## Overview of crystals of the CsCl type with calculated lattice parameter a, elastic constant C12 and Debye temperature

The values in this table come from PBE calculations in SIESTA 5.4.2 and cover the lattice parameter a, elastic constant C12 and Debye temperature of 15 crystals of the CsCl type.

| crystal | a (Å) | C12 (GPa) | elastic Debye temperature (K) |
|---|---|---|---|
| NbW | 3.2442 | 169.0 | 314 |
| TaW | 3.2436 | 196.4 | 277 |
| AlNi | 2.8968 | 144.1 | 523 |
| CsAu | 4.3309 | 8.3 | 104 |
| HfPt | 3.3323 | 173.5 | 180 |
| LuAu | 3.5251 | 80.5 | 210 |
| TiCu | 3.0767 | 117.1 | 380 |
| LaHg | 3.8804 | 55.3 | 149 |
| CsBr | 4.2973 | 9.9 | 136 |
| HfCo | 3.1627 | 120.0 | 303 |
| LaMg | 3.9654 | 30.1 | 242 |
| AlRu | 3.0076 | 146.4 | 521 |
| RbAu | 4.1542 | 7.0 | 107 |
| LuHg | 3.5914 | 65.0 | 166 |
| SrCd | 4.0354 | 20.3 | 189 |

The table shows a tendency for the lattice parameter a to decrease as the Debye temperature increases. The tendency does not hold between LaMg and HfPt: the Debye temperature is 242 K for LaMg and 180 K for HfPt, but the lattice parameter a is 3.9654 Å for LaMg and 3.3323 Å for HfPt, so LaMg has the larger lattice parameter a.